This screening covered 7 crystals of space group Pmm2. Their lattice parameter c, density and formation energy were computed with WC in Quantum ESPRESSO and are collected in the table.

\begin{tabular}{lrrr}
\hline
crystal & c (Å) & density (g/cm³) & formation energy (eV/atom) \\
\hline
CaZr2PbO6 & 4.295 & 6.1 & -2.903 \\
CaTi2PbO6 & 4.427 & 5.8 & -2.806 \\
YAgTeS & 4.506 & 6.0 & -1.075 \\
ScAgTeS & 4.473 & 5.8 & -0.937 \\
AlGaAsP & 5.557 & 3.9 & -0.430 \\
GaInAsP & 5.796 & 5.0 & -0.249 \\
GaBAsP & 5.247 & 4.7 & -0.079 \\
\hline
\end{tabular}

Crystals with a larger lattice parameter c tend to have a higher formation energy as well, though not without exceptions. YAgTeS goes against the trend when set beside ScAgTeS. Its lattice parameter c is larger, 4.506 Å against 4.473 Å, while its formation energy is lower, -1.075 eV/atom against -0.937 eV/atom. CaTi2PbO6 and ScAgTeS have nearly the same lattice parameter c (4.427 Å and 4.473 Å), but their formation energy differs clearly: -2.806 eV/atom against -0.937 eV/atom. At the two ends of the lattice parameter c range stand GaInAsP, at the top with 5.796 Å, and CaZr2PbO6, at the bottom with 4.295 Å.

Calculations of this kind do not show whether all of these crystals can be made, and some of them exist only on paper.